# A table of crystals of space group I4/mcm with their densities of states near the Fermi level

The values in the table were not taken from experiment but calculated with PBEsol in SIESTA 5.4.2: they gave the densities of states near the Fermi level of 12 crystals of space group I4/mcm. Before these calculations, the crystal structures had been relaxed with PBE. The mean atomic mass needed no calculation of the kind described above, since it followed from the formula alone.

| crystal | mean atomic mass (u) | DOS within 0.2 eV of the Fermi level (states/eV per atom) |
|---|---|---|
| Zr2Al | 69.8 | 1.14 |
| Zr2Ni | 80.4 | 1.10 |
| Zr2Ga | 84.1 | 0.98 |
| Ta2Si | 130.0 | 0.57 |
| Zr2Si | 70.2 | 0.55 |
| ScBiO3 | 60.4 | 0.54 |
| SrRuO3 | 47.3 | 0.52 |
| Ga2Pt | 111.5 | 0.39 |
| Ga2Pd | 82.0 | 0.39 |
| Al2Cu | 39.2 | 0.34 |
| Ga2Au | 112.1 | 0.34 |
| CsAgF3 | 59.6 | 0.22 |

We found no clear connection between mean atomic mass and density of states near the Fermi level among these crystals. Taking only the 4 crystals that contain zirconium, we obtained a mean density of states near the Fermi level of 0.94 states/eV per atom, compared with 0.41 states/eV per atom for all others.